### Crystals that contain copper: calculated density and maximum atomic spin moment

The following table gives the density and maximum atomic spin moment for 17 crystals that contain copper. These values come from LDA calculations carried out in VASP 6.6.1.

```
crystal,structure,density (g/cm³),max. spin moment of an atom (μB)
BaYFeCuO5,P4mm,6.6,3.103
Pr2CuO4,I4/mmm,7.8,1.676
CoNiCuPt,Pmmm,13.5,1.540
Co3Cu2,Immm,9.7,1.456
Co2NiCu,Cm,9.7,1.451
Al7CoCu4Ir4,Cmm2,10.3,1.420
Co4Cu3Ag,P-6m2,9.9,1.375
CoCu3,Cmmm,9.6,1.306
CoCu2,fluorite,8.1,1.223
MnCuP,Pnma,7.5,1.147
CuSnO3,R-3,7.0,0.605
CdCuW2O8,P2,8.2,0.597
RbInCuN2,P-4m2,5.2,0.324
VCu2BrN2,P-6m2,6.9,0.088
Ti3Cu4,I4/mmm,7.2,0.059
CuRh,WC type,11.2,0.000
HfCu,CsCl type,12.7,0.000
```

Ordering the crystals by maximum atomic spin moment does not produce a recognizable trend in the density.